Calculations with r2SCAN in the unnamed code supplied the minimum direct gap and formation energy of the 6 crystals of space group Pm shown in the table.

```
crystal     minimum direct gap (eV)  formation energy (eV/atom)
TiSi2Ge3N8                    2.668                     −0.7313
ZrTi2Pb3O9                    2.615                     −2.5935
Ta2NbVO10                     1.932                     −2.8568
ZrSi4GeN8                     3.117                     −1.0476
Si3Ge3N8                      3.940                     −0.7089
PdPt3TeS3                     0.166                     −0.4246
```

Of all entries, the largest minimum direct gap belongs to Si3Ge3N8 (3.940 eV) and the smallest minimum direct gap to PdPt3TeS3 (0.166 eV). The table shows no clear relation between the formation energy and the minimum direct gap. The 3 crystals that contain germanium have a mean minimum direct gap of 3.242 eV. For the others, the mean is 1.571 eV.